The table below lists the effective hole mass, effective electron mass and minimum direct gap of 6 crystals that contain carbon, calculated with RPBE in ABINIT. Prior to these calculations, the crystal structures were relaxed with PBE. Whereas the other quantities were calculated, the mean atomic mass is fixed by the chemical formula.

<table>
<tr><th>crystal</th><th>structure</th><th>hole mass (mₑ)</th><th>electron mass (mₑ)</th><th>mean atomic mass (u)</th><th>minimum direct gap (eV)</th></tr>
<tr><td>SiC</td><td>P3m1</td><td>0.56</td><td>0.354</td><td>20</td><td>2.891</td></tr>
<tr><td>Si7GeC8</td><td>P3m1</td><td>0.61</td><td>0.342</td><td>23</td><td>3.285</td></tr>
<tr><td>ZrSi7C8</td><td>P3m1</td><td>0.32</td><td>0.344</td><td>24</td><td>0.711</td></tr>
<tr><td>HfSi7C8</td><td>P3m1</td><td>0.83</td><td>0.498</td><td>29</td><td>1.079</td></tr>
<tr><td>Zr3Si5C8</td><td>P3m1</td><td>0.37</td><td>0.883</td><td>32</td><td>0.896</td></tr>
<tr><td>TaGaC2</td><td>P6_3mc</td><td>2.94</td><td>1.089</td><td>69</td><td>1.201</td></tr>
</table>

The largest effective electron mass in the table belongs to TaGaC2, at 1.089 mₑ, while the smallest is that of Si7GeC8, at 0.342 mₑ. Crystals with a larger effective electron mass tend to have a higher mean atomic mass as well, although the relation is not strict. SiC departs from this tendency: its effective electron mass is larger than that of Si7GeC8 (0.354 mₑ against 0.342 mₑ), yet its mean atomic mass is lower (20 u against 23 u).